### Calculated Grüneisen parameter and estimated Vickers hardness for crystals of space group P-43m

Calculations with PET-OMAD-S in UPET gave the Grüneisen parameter and estimated Vickers hardness of 9 crystals of space group P-43m, which are collected in the table.

| crystal | Grüneisen parameter at 300 K | estimated Vickers hardness (GPa) |
|---|---|---|
| Ga3InSb4 | 0.66 | 3.75 |
| Ge5Sn3 | 0.46 | 3.82 |
| Ga3InAs4 | 0.68 | 4.91 |
| Al4As3P | 0.47 | 5.62 |
| Ga3InP4 | 0.64 | 5.87 |
| AlB3P4 | 0.68 | 13.22 |
| Si3GeC4 | 0.75 | 24.93 |
| B4AsN3 | 1.27 | 31.14 |
| GeC7 | 1.01 | 45.34 |

Of all entries, B4AsN3 has the largest Grüneisen parameter (1.27) and Ge5Sn3 the smallest (0.46). As a tendency, the crystals whose Grüneisen parameter is larger also show a higher estimated Vickers hardness. An exception is found in Ga3InSb4 and Al4As3P: the Grüneisen parameter of Ga3InSb4 is larger (0.66 against 0.47), but its estimated Vickers hardness of 3.75 GPa is lower than the 5.62 GPa of Al4As3P. Likewise, Ga3InAs4 has the larger Grüneisen parameter when compared with Ga3InP4, with 0.68 against 0.64. Its estimated Vickers hardness is nevertheless lower: 4.91 GPa for Ga3InAs4 and 5.87 GPa for Ga3InP4.